We calculated the elastic constant C11 and Young's modulus for 19 elemental crystals, using AM05 in VASP 6.6.1, and collected the results in the table that follows.

| crystal | C11 (GPa) | Young's modulus (GPa) |
|---|---|---|
| K (fcc) | 3.9 | 3 |
| Li (bcc) | 14.3 | 11 |
| Ca (fcc) | 22.6 | 22 |
| Sn (Pm-3m) | 126.1 | 36 |
| Sn (I4/mmm) | 61.1 | 37 |
| Bi (Pm-3m) | 133.2 | 47 |
| Sb (Pm-3m) | 156.4 | 63 |
| Au (fcc) | 191.8 | 71 |
| Ag (fcc) | 139.6 | 96 |
| Al (fcc) | 128.6 | 100 |
| Cu (fcc) | 202.8 | 160 |
| Ti (P6/mmm) | 205.4 | 165 |
| Hf (P6/mmm) | 211.6 | 166 |
| Ni (fcc) | 315.2 | 282 |
| Rh (fcc) | 480.1 | 451 |
| Fe (fcc) | 469.6 | 477 |
| Ru (hcp) | 644.7 | 557 |
| Ir (fcc) | 660.1 | 621 |
| C (diamond) | 1072.3 | 1144 |

The elastic constant C11 and the Young's modulus go the same way on the whole, in that the higher the one, the higher the other, as a rule rather than without fail. The tendency does not hold for every pair. Sb has the higher elastic constant C11 (156.4 GPa against 128.6 GPa for Al), yet its Young's modulus of 63 GPa is lower than that of Al, at 100 GPa. Of all the crystals here, the Young's modulus is highest for C (1144 GPa) and lowest for K (3 GPa).